### Table of mean nearest-neighbour distance and shear modulus for crystals of two elements

Here are 10 crystals of two elements with their mean nearest-neighbour distance and shear modulus. The values were calculated with PBE, using SIESTA 5.4.2. Only the mean atomic mass is not a calculated value here. It is taken from the formula of each crystal.

| crystal | structure | mean nearest-neighbour distance (Å) | mean atomic mass (u) | shear modulus (GPa) |
|---|---|---|---|---|
| OsO3 | ReO3 type | 1.88 | 59.56 | 120.65 |
| TaC | P6_3/mmc | 2.14 | 96.48 | 85.75 |
| ScN | NiAs type | 2.26 | 29.48 | 105.66 |
| GaP | R-3m | 2.32 | 50.35 | 46.96 |
| WS3 | ReO3 type | 2.34 | 70.00 | 40.85 |
| AlNi | CsCl type | 2.51 | 42.84 | 76.75 |
| BaF2 | fluorite | 2.70 | 58.44 | 26.90 |
| PdPt4 | R-3m | 2.79 | 177.35 | 52.94 |
| GaSb | I-4m2 | 2.91 | 95.74 | 19.60 |
| LaP | rock salt | 3.03 | 84.94 | 45.08 |

On the whole, the mean nearest-neighbour distance goes down as the shear modulus goes up: where the shear modulus is higher, the mean nearest-neighbour distance is mostly smaller. The tendency does not hold for PdPt4 and WS3. Although PdPt4 has a higher shear modulus (52.94 GPa against 40.85 GPa), its mean nearest-neighbour distance (2.79 Å) is larger than that of WS3 (2.34 Å). OsO3 has the highest shear modulus in the table, at 120.65 GPa. The lowest shear modulus belongs to GaSb, at 19.60 GPa.